Band gap and mean nearest-neighbour distance computed for films that contain gallium

This entry recorded the band gap and mean nearest-neighbour distance of 17 films that contain gallium. All values were calculated at the LDA level with Quantum ESPRESSO 7.5.

| crystal | crystal structure | film | band gap (eV) | mean nearest-neighbour distance (Å) |
|---|---|---|---|---|
| GaInBi2(001) | P-4m2 | 14.2 Å | 0.00 | 2.954 |
| AlGaRu2(110) | – | 8 Å, Ga at the surface | 0.00 | 2.540 |
| MnGa(110) | P4/mmm | 9.4 Å | 0.00 | 2.531 |
| GaIn2P3(100) | Imm2 | 6.0 Å | 0.41 | 2.390 |
| GaIn2As3(100) | I-4m2 | 8.3 Å | 0.77 | 2.515 |
| GaInN2(11-20) | – | 8 Å, In at the surface | 0.78 | 1.938 |
| GaAgO2(11-20) | P3m1 | 7.7 Å | 0.80 | 1.907 |
| GaAs(10-10) | – | 10 Å, As at the surface | 0.95 | 2.400 |
| GaAl3As4(11-20) | R3m | 8.0 Å | 1.00 | 2.417 |
| ScGaN2(11-20) | R-3m | 6.2 Å | 1.09 | 1.971 |
| GaInO3(10-10) | P6_3/mmc | 8.6 Å | 1.27 | 1.947 |
| AlGaInN3(001) | P2_1 | 4.9 Å | 1.29 | 1.854 |
| Sc2Ga5In3N10(11-20) | – | 8 Å, Sc at the surface | 1.46 | 1.938 |
| Ga3AsP2(100) | I-4m2 | 3.9 Å | 1.64 | 2.286 |
| InGaZnO4(11-20) | R3m | 6.6 Å | 1.68 | 1.915 |
| MgGaInO4(11-20) | R3m | 8.3 Å | 1.92 | 1.937 |
| LiGaO2(11-20) | R-3m | 7.2 Å | 2.54 | 1.903 |

With a band gap of 0.77 eV, GaIn2As3(100) was close to GaInN2(11-20) (0.78 eV), but its mean nearest-neighbour distance of 2.515 Å differed clearly from the 1.938 Å of GaInN2(11-20). Crystals with a larger band gap tended to have a smaller mean nearest-neighbour distance.

Not every crystal followed this tendency. Ga3AsP2(100), with a band gap of 1.64 eV, had a larger band gap than GaAgO2(11-20) (0.80 eV), yet its mean nearest-neighbour distance of 2.286 Å was larger than the 1.907 Å of GaAgO2(11-20). The 5 crystals that contain oxygen had a mean band gap of 1.64 eV, the others a mean of 0.78 eV.